Listed here are the densities of states near the Fermi level of 7 crystals of space group R-3m that contain nitrogen, as obtained from PBEsol calculations run in FLEUR. The crystal structures had been relaxed with LDA before these calculations. The mean atomic mass column needs no calculation, since it follows from the formula alone.

```json
[
  {"crystal": "ScBN2", "DOS within 0.2 eV of the Fermi level (states/eV per atom)": 0.02, "mean atomic mass (u)": 20.95},
  {"crystal": "YSc4N5", "DOS within 0.2 eV of the Fermi level (states/eV per atom)": 0.03, "mean atomic mass (u)": 33.88},
  {"crystal": "ZrTi4N5", "DOS within 0.2 eV of the Fermi level (states/eV per atom)": 0.39, "mean atomic mass (u)": 35.27},
  {"crystal": "ZrTiN2", "DOS within 0.2 eV of the Fermi level (states/eV per atom)": 0.37, "mean atomic mass (u)": 41.78},
  {"crystal": "Nb4VN5", "DOS within 0.2 eV of the Fermi level (states/eV per atom)": 0.54, "mean atomic mass (u)": 49.26},
  {"crystal": "TaNb4N5", "DOS within 0.2 eV of the Fermi level (states/eV per atom)": 0.45, "mean atomic mass (u)": 62.26},
  {"crystal": "Mo2N", "DOS within 0.2 eV of the Fermi level (states/eV per atom)": 0.55, "mean atomic mass (u)": 68.64}
]
```

The highest density of states near the Fermi level in the table belongs to Mo2N, at 0.55 states/eV per atom. The lowest belongs to ScBN2, at 0.02 states/eV per atom. As a rule, the density of states near the Fermi level is higher where the mean atomic mass is higher, though the rule is not strict. Compare ZrTiN2 with ZrTi4N5. The mean atomic mass of ZrTiN2 is higher (41.78 u against 35.27 u), while its density of states near the Fermi level is lower (0.37 states/eV per atom against 0.39 states/eV per atom), contrary to the tendency.